Calculated electron–phonon coupling constant, elastic constant C44, formation energy and Young's modulus for crystals of space group I-4m2

The following table covers 16 crystals of space group I-4m2. It shows their calculated electron–phonon coupling constant, elastic constant C44, formation energy and Young's modulus, obtained with PBEsol in the unnamed code.

```
crystal	electron–phonon coupling λ	C44 (GPa)	formation energy (eV/atom)	Young's modulus (GPa)
TiCuAgRu	0.2	94	-0.1114	161.54
InNiAu2	0.3	37	-0.0832	78.09
InCuAg2	0.3	49	0.0073	70.22
TiNbAl2	0.4	68	-0.3333	174.89
TiWC	0.4	100	-0.4238	281.00
HfPdRuSi2	0.4	74	-0.7551	231.92
BaMgGa3	0.4	46	-0.4233	80.59
Zr2HfAlN4	0.5	147	-1.6317	425.57
WMoC	0.5	162	-0.0995	479.57
TiMoN	0.5	106	-0.9456	310.98
Hf2NbAlN4	0.7	132	-1.4535	427.60
TiAl2Ir	0.7	87	-0.6566	188.77
ZrHfTi2N4	0.8	139	-1.8656	430.44
Zr2HfTiN4	0.8	131	-1.8792	418.05
Zr2HfNbN4	1.4	116	-1.7266	409.71
ZrHf2NbN4	1.5	117	-1.7161	412.11
```

The Young's modulus and the elastic constant C44 tend to move together. A crystal with a higher Young's modulus usually has a higher elastic constant C44 as well. Not every pair fits. Compare HfPdRuSi2 (Young's modulus 231.92 GPa, elastic constant C44 74 GPa) with TiCuAgRu (Young's modulus 161.54 GPa, elastic constant C44 94 GPa). The Young's modulus is higher for HfPdRuSi2, and yet the elastic constant C44 is lower.